Crystals that contain gallium: minimum optical phonon frequency, bulk modulus, estimated Vickers hardness and Debye temperature

Using MACE-MPA-0 as implemented in MACE 0.3.16, the minimum optical phonon frequency, bulk modulus, estimated Vickers hardness and Debye temperature were computed for 11 crystals that contain gallium. The table summarizes these values.

| crystal | structure | min. optical phonon at Γ (cm⁻¹) | bulk modulus (GPa) | estimated Vickers hardness (GPa) | elastic Debye temperature (K) |
|---|---|---|---|---|---|
| GaBP2 | P3m1 | 121 | 93.5 | 7.0 | 464.4 |
| Ga3InAsN3 | Amm2 | 75 | 90.6 | 5.6 | 334.0 |
| Ga2PN | P-4m2 | 108 | 80.0 | 5.4 | 360.5 |
| Al2GaSbP2 | P3m1 | 60 | 74.0 | 5.2 | 357.5 |
| Al4GaSb2As3 | I-4m2 | 53 | 65.0 | 4.4 | 297.8 |
| Ga4Sb3P | P-43m | 60 | 53.4 | 4.2 | 257.3 |
| Al2Ga2Sb3As | P-4m2 | 56 | 53.7 | 4.0 | 259.9 |
| Ga4InSb5 | I-4 | 64 | 47.4 | 3.6 | 222.9 |
| GaIn5SbAs5 | Cm | 42 | 49.9 | 3.3 | 218.8 |
| Ga3InSb3As | Amm2 | 38 | 46.4 | 3.3 | 218.0 |
| Ga2In5Sb7 | R3m | 20 | 42.7 | 2.9 | 192.0 |

A higher bulk modulus usually goes together with a higher estimated Vickers hardness in this table. Not every pair follows this rule. With 53.7 GPa against 53.4 GPa, Al2Ga2Sb3As has a higher bulk modulus than Ga4Sb3P, but its estimated Vickers hardness is lower: 4.0 GPa compared with 4.2 GPa. Whether all of these crystals can be prepared is not something calculations of this kind can show. Some of them have so far been described only in theory.